Films that contain zinc, with calculated electron affinity and surface energy

Here you will find 10 films that contain zinc, each with its electron affinity and surface energy. None of these values are measured. They come from r2SCAN+D3(BJ)-ATM calculations run in the unnamed plane-wave code.

| crystal | crystal structure | film | electron affinity (eV) | surface energy (J/m²) |
|---|---|---|---|---|
| Sr2ZnCu2S2O2(100) | I4/mmm | 4.0 Å | 1.58 | 1.000 |
| ZnAlNO(100) | Pca2_1 | 11.0 Å | 3.49 | 1.894 |
| Mg2ZnCd2S5(100) | Imm2 | 4.0 Å | 3.35 | 0.571 |
| MgZnO2(11-20) | R-3m | 4.5 Å | 4.05 | 2.408 |
| ZnHg2TeS2(100) | Imm2 | 8.6 Å | 4.26 | 0.321 |
| MgZn2O3(11-20) | P3m1 | 9.8 Å | 3.67 | 1.408 |
| Mg3Zn2O5(110) | I4/mmm | 4.2 Å | 2.41 | 1.141 |
| Sr2ZnAsP(110) | Cmc2_1 | 4.1 Å | 1.81 | 0.816 |
| SrCaZn4P4(010) | C2/m | 6.0 Å | 3.12 | 0.977 |
| Mg4Zn3O7(100) | C2/m | 9.5 Å | 2.26 | 1.635 |

Of the crystals listed, MgZnO2(11-20) has the highest surface energy (2.408 J/m²) and ZnHg2TeS2(100) the lowest (0.321 J/m²). Knowing the surface energy of a crystal in this table tells you little about its electron affinity. Averaging the surface energy over the 6 crystals that contain oxygen gives 1.581 J/m². The same average over the other crystals gives 0.671 J/m².